The table below lists the net spin moment per atom, density of states near the Fermi level and mean nearest-neighbour distance of 16 crystals that contain dysprosium, all calculated with PBE in VASP 6.6.1.

```
crystal        structure  net moment per atom (μB)  DOS within 0.2 eV of the Fermi level (states/eV per atom)  mean nearest-neighbour distance (Å)
DyZn           CsCl type                       2.3                                                      4.832                               3.1298
DyBi           rock salt                       2.4                                                      3.723                               3.2013
DyPtBi      half-Heusler                       1.6                                                      2.689                               2.9355
Dy2TeO2           I4/mmm                       2.0                                                      2.604                               2.5019
DyBi           NiAs type                       2.4                                                      2.211                               3.2375
DyAl2        cubic Laves                       1.6                                                      2.127                               2.9517
DyFe2Ge2          I4/mmm                       1.2                                                      1.762                               2.5006
DyCo2GeSn           I4mm                       1.0                                                      1.609                               2.5211
KDyS2               R-3m                       1.2                                                      1.195                               2.8850
LiDyS2              R-3m                       1.2                                                      1.183                               2.7333
NaDyS2              R-3m                       1.2                                                      1.181                               2.8012
BaSrDyNbO6         F-43m                       0.5                                                      0.755                               2.2237
SrDyPbSbO6         F-43m                       0.5                                                      0.665                               2.2149
BaSrDySbO6         F-43m                       0.5                                                      0.665                               2.2273
SrCaDySbO6         F-43m                       0.5                                                      0.658                               2.2039
SrDyMgSbO6         F-43m                       0.5                                                      0.615                               2.1954
```

The density of states near the Fermi level ranges from 0.615 states/eV per atom for SrDyMgSbO6 to 4.832 states/eV per atom for DyZn. Crystals with a higher density of states near the Fermi level tend to have a larger net spin moment per atom as well. Among the departures from this tendency is DyCo2GeSn. Its density of states near the Fermi level of 1.609 states/eV per atom exceeds the 1.181 states/eV per atom of NaDyS2, whereas its net spin moment per atom (1.0 μB) is smaller than the 1.2 μB found for NaDyS2. The series LiDyS2 1.183 states/eV per atom, NaDyS2 1.181 states/eV per atom, KDyS2 1.195 states/eV per atom shows no steady trend in density of states near the Fermi level as one element descends its group.

It should be kept in mind that such calculations say nothing about whether every one of these crystals can be synthesised. Some are known only on paper.